This table gives the volume per atom, effective hole mass and effective electron mass of 8 crystals of three elements. All values were calculated with r2SCAN+rVV10 using VASP 6.6.1.

| crystal | structure | volume per atom (Å³) | hole mass (mₑ) | electron mass (mₑ) |
|---|---|---|---|---|
| In2AsP | P-4m2 | 26.79 | 0.10 | 0.040 |
| ZnCdTe2 | P-3m1 | 30.93 | 0.35 | 0.152 |
| Ga2CS | R3m | 15.91 | 0.31 | 0.329 |
| MgBe3Te4 | P-43m | 25.14 | 0.35 | 0.407 |
| AlBN2 | Pmm2 | 10.74 | 1.65 | 0.474 |
| AlB2N3 | Fmm2 | 9.99 | 1.10 | 0.645 |
| SnPb2O4 | P1 | 17.62 | 1.37 | 0.801 |
| ZrHf3O8 | Pm-3m | 10.66 | 0.71 | 0.892 |

Looking at the effective electron masses and volumes per atom together, a larger effective electron mass is mostly accompanied by a smaller volume per atom. The tendency does not hold for SnPb2O4 and AlBN2. The effective electron mass of SnPb2O4 is larger (0.801 mₑ, against 0.474 mₑ for AlBN2). Its volume per atom is larger (17.62 Å³, against 10.74 Å³).